For 9 crystals of space group P-3m1 that contain tellurium we have calculated the mean nearest-neighbour distance and bulk modulus with rVV10, using the unnamed code, and the results are collected in the following table. The mean atomic mass in the table is not a result of the calculations but follows directly from the formula.

\begin{tabular}{lrrr}
\hline
crystal & mean nearest-neighbour distance (Å) & bulk modulus (GPa) & mean atomic mass (u) \\
\hline
In2Ge2Te5 & 2.98 & 34 & 112.5 \\
BiTe & 3.16 & 35 & 168.3 \\
GeBi2Sb2Te7 & 3.10 & 36 & 135.6 \\
SbTe & 3.08 & 37 & 124.7 \\
TaWTe4 & 2.80 & 39 & 145.9 \\
WMoTe4 & 2.77 & 41 & 131.7 \\
MoTeSe & 2.64 & 44 & 100.8 \\
PtSn3Te8 & 3.00 & 47 & 131.0 \\
PtTeSe & 2.67 & 55 & 133.9 \\
\hline
\end{tabular}

The bulk modulus is highest for PtTeSe, where it reaches 55 GPa, and lowest for In2Ge2Te5, where it comes to 34 GPa. On the whole, crystals with a larger mean nearest-neighbour distance tend to have a lower bulk modulus, although the trend is not without exceptions. The tendency does not hold for GeBi2Sb2Te7 and In2Ge2Te5. With a larger mean nearest-neighbour distance (3.10 Å against 2.98 Å), GeBi2Sb2Te7 still has a higher bulk modulus (36 GPa against 34 GPa). We see the same kind of departure in PtSn3Te8 and TaWTe4. Of the two, PtSn3Te8 has the larger mean nearest-neighbour distance, with 3.00 Å against 2.80 Å for TaWTe4, and yet the bulk modulus of PtSn3Te8, 47 GPa, is higher than that of TaWTe4, 39 GPa.